Results for crystals that contain selenium: density and volume per atom

The table lists the density and volume per atom of 8 crystals that contain selenium, calculated with r2SCAN in the unnamed plane-wave code. The values of mean atomic mass were taken from the formulas and were not part of the computed results.

```
crystal              density (g/cm³)  volume per atom (Å³)  mean atomic mass (u)
Zn2AlAgSe2S2 (Fmm2)            4.610                21.956                    61
Sn4Se3S5 (R3m)                 4.821                25.029                    73
Mg2Zn3Te3Se2 (R3m)             4.689                27.817                    79
HfTi3Se8 (P1)                  6.100                21.638                    79
ZrSn3Se8 (R-3m)                5.485                27.225                    90
TaSeO (Cmmm)                   9.258                16.497                    92
Sn4Se3S (Pmmm)                 5.805                26.595                    93
YbTlSeS (R3m)                  7.625                26.593                   122
```

- A tendency was seen for the density to be higher in crystals with a higher mean atomic mass.
- An exception was ZrSn3Se8, whose mean atomic mass of 90 u exceeded the 79 u of HfTi3Se8, while its density of 5.485 g/cm³ was lower than the 6.100 g/cm³ of HfTi3Se8.
- Despite having heavier atoms, ZrSn3Se8 is less dense than HfTi3Se8. Its atoms occupy 27.225 Å³ each, compared with 21.638 Å³ for HfTi3Se8, and this accounts for the difference.
- The crystals TaSeO and Sn4Se3S had nearly the same mean atomic mass (92 u and 93 u) but clearly different values of density (9.258 g/cm³ and 5.805 g/cm³).